The following table contains the refractive index, mean nearest-neighbour distance, static permittivity and maximum zone-centre phonon frequency without LO shift of 15 crystals of two elements. None of the values are measured. They were obtained from calculations with r2SCAN+D4 in the unnamed code.

| crystal | structure | long-wavelength refractive index | mean nearest-neighbour distance (Å) | static relative permittivity | max. phonon at Γ, no LO shift (cm⁻¹) |
|---|---|---|---|---|---|
| RbCl | rock salt | 1.502 | 3.29 | 4.7 | 120.67 |
| KCl | rock salt | 1.503 | 3.13 | 4.6 | 148.72 |
| AcCl3 | P6_3/m | 1.806 | 3.02 | 7.7 | 247.22 |
| CaBr2 | Pnnm | 1.747 | 2.89 | 6.8 | 213.99 |
| In2Te5 | I4/m | 3.469 | 2.86 | 21.2 | 193.66 |
| CaCl2 | Pnnm | 1.641 | 2.73 | 6.5 | 253.57 |
| MgSe | zinc blende | 2.059 | 2.57 | 6.6 | 276.71 |
| CdS | zinc blende | 2.343 | 2.54 | 8.9 | 232.89 |
| CaF2 | fluorite | 1.482 | 2.35 | 7.1 | 331.08 |
| CdF2 | fluorite | 1.627 | 2.33 | 7.8 | 316.08 |
| GaS | Pnnm | 2.544 | 2.31 | 10.1 | 404.13 |
| GaP | R-3m | 3.303 | 2.28 | 12.0 | 472.09 |
| CaF2 | Pnnm | 1.424 | 2.24 | 6.3 | 439.18 |
| SiS2 | Ibam | 1.967 | 2.13 | 5.0 | 625.50 |
| MgO | wurtzite | 1.678 | 1.97 | 5.7 | 542.35 |

The maximum zone-centre phonon frequency without LO shift and the mean nearest-neighbour distance tend to move in opposite directions: most crystals with a higher maximum zone-centre phonon frequency without LO shift have a smaller mean nearest-neighbour distance. A case that does not fit is that of AcCl3 and In2Te5. The maximum zone-centre phonon frequency without LO shift is 247.22 cm⁻¹ for AcCl3 and 193.66 cm⁻¹ for In2Te5, and the mean nearest-neighbour distance is 3.02 Å and 2.86 Å, so the crystal with the higher maximum zone-centre phonon frequency without LO shift here has the larger mean nearest-neighbour distance. The mean nearest-neighbour distance increases steadily along the series CaF2 (Pnnm) 2.24 Å, CaCl2 2.73 Å, CaBr2 2.89 Å, in which one element is replaced by the next one down its group.